Table of minimum direct gaps for crystals of space group Imma that contain oxygen

For this report I calculated the minimum direct gaps of 8 crystals of space group Imma that contain oxygen with HSE06@PBE, using GPAW, and the results are collected in the table. For the geometry of each crystal I used structures relaxed earlier with r2SCAN. I added the mean atomic mass for comparison. It is taken from the formula and is not an output of the calculations. These results do not show that each crystal can be made. Some of them exist only on paper.

```
crystal   minimum direct gap (eV)  mean atomic mass (u)
WMoO6                        1.80                    47
LiWAsO6                      4.51                    40
BaPbO3                       0.50                    79
ZnSnO2                       2.68                    54
LiWSbO6                      4.79                    45
LiWBiO6                      2.91                    55
LiMoBiO6                     2.88                    45
YAlO3                        6.24                    33
```

At the top of the range for minimum direct gap is YAlO3 with 6.24 eV, and at the bottom is BaPbO3 with 0.50 eV. As far as I can see, the minimum direct gap tends to be smaller where the mean atomic mass is higher, with some exceptions. For LiWBiO6 and WMoO6, the relation is reversed. The mean atomic mass of LiWBiO6 is higher (55 u against 47 u), but its minimum direct gap is larger (2.91 eV against 1.80 eV). I also looked at the series LiWAsO6 4.51 eV, LiWSbO6 4.79 eV, LiWBiO6 2.91 eV. Here a single element is replaced by the next one down its group, but the minimum direct gap goes up at some steps and down at others.